# Point defects in crystals that contain sulfur: gap between filled and empty levels and maximum atomic spin moment

The table lists the gap between filled and empty levels and maximum atomic spin moment of 6 point defects in crystals that contain sulfur, calculated with HSE06@PBE in GPAW. The structures used here come from an earlier relaxation with PBEsol.

<table>
<tr><th>crystal</th><th>crystal structure</th><th>defect</th><th>gap between filled and empty levels (eV)</th><th>max. spin moment of an atom (μB)</th></tr>
<tr><td>K3NaS2O8</td><td>P-3m1</td><td>S vacancy, cell of 27 atoms</td><td>3.2</td><td>1.007</td></tr>
<tr><td>CsHSO4</td><td>P2_1/c</td><td>N-doped, cell of 28 atoms</td><td>2.9</td><td>0.276</td></tr>
<tr><td>Ga2CS</td><td>R3m</td><td>Ga vacancy (3-fold site), cell of 27 atoms</td><td>1.3</td><td>0.249</td></tr>
<tr><td>Li3PSe2S2</td><td>C2</td><td>Li vacancy (site 1 of 2), cell of 31 atoms</td><td>1.0</td><td>0.168</td></tr>
<tr><td>LiHS</td><td>Ama2</td><td>Pb-doped, cell of 48 atoms</td><td>1.0</td><td>0.151</td></tr>
<tr><td>CdSbS2Br</td><td>C2/m</td><td>25% Si</td><td>1.0</td><td>0.239</td></tr>
</table>

Crystals with a larger gap between filled and empty levels tend to have a larger maximum atomic spin moment as well.